For 11 crystals that contain manganese we have calculated the maximum atomic spin moments with PBE, using SIESTA, and the results are collected in the following table. All crystal structures were first relaxed with a different method, namely LDA, and then used in these calculations. Unlike the other columns, the mean atomic mass is not calculated but follows from the formula alone.

| crystal | mean atomic mass (u) | max. spin moment of an atom (μB) |
|---|---|---|
| MnO (I-4m2) | 35.47 | 3.90 |
| MnNiP (Pnma) | 48.20 | 1.97 |
| MnNiP (P-62m) | 48.20 | 2.32 |
| Mn2FeCo (Pmmm) | 56.16 | 2.32 |
| MnCrGa2 (Heusler) | 61.59 | 2.32 |
| Mn2CoRu (Pmmm) | 67.47 | 2.17 |
| Mn2Co4SnSb (R-3m) | 73.26 | 3.19 |
| NbMnGe (P-62m) | 73.49 | 0.94 |
| MnZnTe2 (R3m) | 93.88 | 4.60 |
| MnPt2Se3 (P-3m1) | 113.67 | 4.31 |
| TaMnAlPt (F-43m) | 114.49 | 0.68 |

For the crystals at hand, the maximum atomic spin moment does not follow the mean atomic mass in any recognisable way. A similar mean atomic mass does not mean a similar maximum atomic spin moment, as Mn2Co4SnSb and NbMnGe show. Their mean atomic mass is 73.26 u and 73.49 u, their maximum atomic spin moment 3.19 μB and 0.94 μB. Of all the crystals in the table, MnZnTe2 has the largest maximum atomic spin moment, 4.60 μB, and TaMnAlPt the smallest, 0.68 μB.